## Crystals that contain yttrium: maximum atomic spin moments

The table lists the maximum atomic spin moments of 6 crystals that contain yttrium, calculated with revPBE in FLEUR. The structures used here are those relaxed with PBEsol. Mean atomic masses are obtained from the formulas, independently of any calculation.

```
crystal  structure  mean atomic mass (u)  max. spin moment of an atom (μB)
YCoNi4        Cmmm                 63.77                              1.45
YCo5        P6/mmm                 63.93                              1.55
YCo4Ni        Cmmm                 63.89                              1.56
GdYN2        P-6m2                 68.54                              6.89
YCo3Ni2       Cmmm                 63.85                              1.53
YNi5        P6/mmm                 63.73                              0.35
```

In the table, GdYN2 has the largest maximum atomic spin moment, at 6.89 μB, and YNi5 has the smallest maximum atomic spin moment, at 0.35 μB. Crystals with a larger maximum atomic spin moment mostly have a higher mean atomic mass as well. YCo4Ni and YCo5 run against this tendency. YCo4Ni has the larger maximum atomic spin moment, 1.56 μB against 1.55 μB, but its mean atomic mass, 63.89 u, is lower than the 63.93 u of YCo5.